### Crystals that contain niobium: longitudinal speed of sound and formation energy

This brief covers 13 crystals that contain niobium. Their longitudinal speed of sound and formation energy, as listed in the table, were calculated with MACE-MPA-0 in MACE.

| crystal | structure | longitudinal speed of sound (km/s) | formation energy (eV/atom) |
|---|---|---|---|
| NbSn3S8 | R-3m | 4.104 | -0.511 |
| Nb5W | P2/m | 4.838 | -0.013 |
| NbCu5 | R-3c | 4.863 | 0.153 |
| NbW6 | C2/m | 5.523 | -0.038 |
| TaNbN | P4/nmm | 5.772 | -0.745 |
| Li4TaNb3O12 | R3 | 5.872 | -2.704 |
| Ta2NbC3 | Pmc2_1 | 5.910 | -0.127 |
| TaNb3N4 | C2/m | 6.295 | -0.962 |
| Cs2TaNbO6 | Fm-3m | 6.493 | -2.435 |
| TaNbO4 | P2_1/c | 6.547 | -2.693 |
| ZrTi2NbGe4O16 | I222 | 7.054 | -2.416 |
| Ti2TaNbO8 | Immm | 7.071 | -2.958 |
| HfTi3NbN5 | Imm2 | 7.400 | -1.622 |

Crystals with a higher longitudinal speed of sound tend to have a lower formation energy. The tendency does not hold for HfTi3NbN5 and Li4TaNb3O12. Although HfTi3NbN5 has a higher longitudinal speed of sound (7.400 km/s, against 5.872 km/s for Li4TaNb3O12), its formation energy of -1.622 eV/atom is higher than the -2.704 eV/atom of Li4TaNb3O12. Of the crystals listed, 3 contain titanium. Their mean longitudinal speed of sound is 7.175 km/s, while that of the others is 5.622 km/s. The longitudinal speed of sound ranges from 4.104 km/s for NbSn3S8 to 7.400 km/s for HfTi3NbN5. A close agreement in longitudinal speed of sound between TaNbN (5.772 km/s) and Li4TaNb3O12 (5.872 km/s) is not reflected in their formation energy, which is -0.745 eV/atom for TaNbN and -2.704 eV/atom for Li4TaNb3O12.